Densities of states near the Fermi level of crystals that contain germanium

20 crystals that contain germanium with their densities of states near the Fermi level, calculated with TPSS in VASP. Before these calculations, all structures were relaxed with r2SCAN. Mean atomic mass follows from the formula, not from the calculations.

```
crystal            DOS within 0.2 eV of the Fermi level (states/eV per atom)  mean atomic mass (u)
PtIrGe2 (Pmn2_1)                                                       0.147                 133.1
PdWGe (P4/nmm)                                                         0.606                 121.0
Pd4PtGe (P-6m2)                                                        0.786                 115.6
Pd2GeSn (Pmn2_1)                                                       0.251                 101.0
Ni2Pt2SiGe3 (Pm)                                                       0.356                  94.2
Ni2Ir2SiGe3 (Pm)                                                       0.256                  93.5
Ta2WSi4Ge (Pmm2)                                                       0.479                  91.3
CuPd2Ge (Heusler)                                                      0.457                  87.3
Pd4SiGe3 (Pm)                                                          0.254                  84.0
TiTaSiGe (Pmmm)                                                        0.467                  82.4
Cu2AgGe (Pm)                                                           0.271                  76.9
Zr2SiGe (Pmmm)                                                         0.412                  70.8
Zr3NbGe2C2 (Cmm2)                                                      0.547                  67.0
NiGe (Pnma)                                                            0.286                  65.7
Ge2PbC3 (P3m1)                                                         0.167                  64.7
Ni2Ge (P6_3/mmc)                                                       0.607                  63.3
Ni2Pd2Si3Ge (Pm)                                                       0.266                  60.9
ZrTiSiGe (Pmmm)                                                        0.520                  60.0
Ti3VSi2Ge2 (Pmmm)                                                      0.648                  49.5
Si5GeC4 (Imm2)                                                         0.079                  26.1
```

Of all entries, Pd4PtGe has the highest density of states near the Fermi level and Si5GeC4 the lowest density of states near the Fermi level, with 0.786 states/eV per atom and 0.079 states/eV per atom. Density of states near the Fermi level shows no clear dependence on mean atomic mass among these crystals. Crystals that contain titanium (3 of them) average 0.545 states/eV per atom in density of states near the Fermi level, against 0.366 states/eV per atom for the others.